Calculated values of the formation energy, density and band gap for 15 crystals that contain cadmium are summarized below. The calculations used LDA as implemented in SIESTA 5.4.2.

```
crystal      structure  formation energy (eV/atom)  density (g/cm³)  band gap (eV)
CdSb4           P2_1/c                       0.112             6.46          0.000
Cd2Sb2Te5        P-3m1                      -0.184             7.03          0.000
Li2CdAg3         P-3m1                      -0.216             8.08          0.000
LiCd             Fd-3m                      -0.295             5.86          0.000
ZnCdTeSe          P3m1                      -0.336             5.79          0.000
Cd2HgSe3          P3m1                      -0.381             6.75          0.000
Cd5TeSe2S2         R3m                      -0.520             5.58          0.000
CdHgS2             R3m                      -0.533             6.40          0.231
MgCdS2          P4/mmm                      -1.153             4.54          0.000
CdO          rock salt                      -1.382             8.48          0.000
CdSnO2            I4mm                      -1.410             6.16          0.635
MgCd6O7           C2/m                      -1.571             7.93          0.000
Cd2HgF6           Immm                      -2.218             7.77          2.058
CdSiO3             R-3                      -2.501             6.19          2.697
ZnAl3GaCdO8        R3m                      -2.731             5.41          3.044
```

Within this table, the band gap and the density show no clear relation. Averaged over the 3 crystals that contain sulfur, the density is 5.51 g/cm³. For the remaining crystals, the average is 6.83 g/cm³.